**Calculated minimum direct gap, ionisation energy, mean nearest-neighbour distance and surface energy of films with (010) faces**

Listed here are 13 films with (010) faces with their minimum direct gap, ionisation energy, mean nearest-neighbour distance and surface energy, all calculated at the PBE level using the unnamed plane-wave code.

```
crystal            crystal structure    film  minimum direct gap (eV)  ionisation energy (eV)  mean nearest-neighbour distance (Å)  surface energy (J/m²)
HfO2(010)                     P2_1/c   5.2 Å                     1.92                     3.9                                 1.98                   2.33
ZrO2(010)                     P2_1/c  13.1 Å                     1.97                     3.6                                 2.06                   2.19
YSc2N3(010)                     C2/m   9.9 Å                     0.87                     2.9                                 2.15                   2.07
HfSnO4(010)                     Cmmm  10.4 Å                     1.31                     7.0                                 2.04                   1.18
YScAlInN4(010)                    Cm   8.8 Å                     1.32                     4.1                                 2.00                   1.07
Ca2PbO4(010)                    Pbam  14.9 Å                     1.71                     5.1                                 2.23                   0.97
MgZn2O3(010)                    Imm2   4.9 Å                     2.22                     5.8                                 1.90                   0.93
YScInN3(010)                    Imm2   9.5 Å                     1.44                     3.9                                 2.28                   0.87
Al3Ga3Sb2As4(010)                 Cm  12.5 Å                     0.75                     4.7                                 2.51                   0.64
Ta2O5(010)                      Pmmn  13.1 Å                     2.24                     5.6                                 1.92                   0.61
Al3InSb2P2(010)                   Cm   6.3 Å                     0.39                     5.2                                 2.47                   0.60
Ge2Sn2C(010)                      Cm   5.9 Å                     0.39                     4.3                                 2.26                   0.28
In2Te2S(010)                      Cm   6.4 Å                     1.31                     5.3                                 2.59                   0.25
```

On the whole, the minimum direct gap is smaller where the mean nearest-neighbour distance is larger. Not every pair fits. In2Te2S(010) has a mean nearest-neighbour distance of 2.59 Å and Ge2Sn2C(010) one of 2.26 Å, yet the minimum direct gap of In2Te2S(010) (1.31 eV) is larger than that of Ge2Sn2C(010) (0.39 eV). The mean nearest-neighbour distance hardly separates YScInN3(010) (2.28 Å) from Ge2Sn2C(010) (2.26 Å), yet their minimum direct gaps are 1.44 eV and 0.39 eV. The mean minimum direct gap is 1.90 eV for the 6 crystals that contain oxygen and 0.92 eV for the others.